### Calculated band gap and electron affinity of films that contain oxygen

The table below lists the band gap and electron affinity of 6 films that contain oxygen, all calculated with PBEsol+D3 in SIESTA 5.4.2. Before these calculations, the structures were relaxed with a different method, PBE.

| crystal | crystal structure | film | band gap (eV) | electron affinity (eV) |
|---|---|---|---|---|
| ZnCdO2(11-20) | R3m | 3.4 Å | 1.71 | 3.6 |
| Al2O3(001) | C2/m | 16.5 Å | 2.71 | 4.0 |
| ZnO(10-10) | wurtzite | 5.7 Å | 1.56 | 4.4 |
| Cd2SiO4(010) | Pbam | 9.7 Å | 0.50 | 4.7 |
| Mg2SnO4(100) | Pbam | 13.0 Å | 1.60 | 4.8 |
| GeSnO4(001) | I4_1/a | 10.9 Å | 0.91 | 6.8 |

On the whole, the band gap is smaller where the electron affinity is larger, although this is a tendency and not a strict rule. One exception: Al2O3(001) has a larger electron affinity than ZnCdO2(11-20) (4.0 eV against 3.6 eV), while its band gap is larger (2.71 eV against 1.71 eV). Of all the crystals in the table, Al2O3(001) has the largest band gap, 2.71 eV, and Cd2SiO4(010) the smallest, 0.50 eV.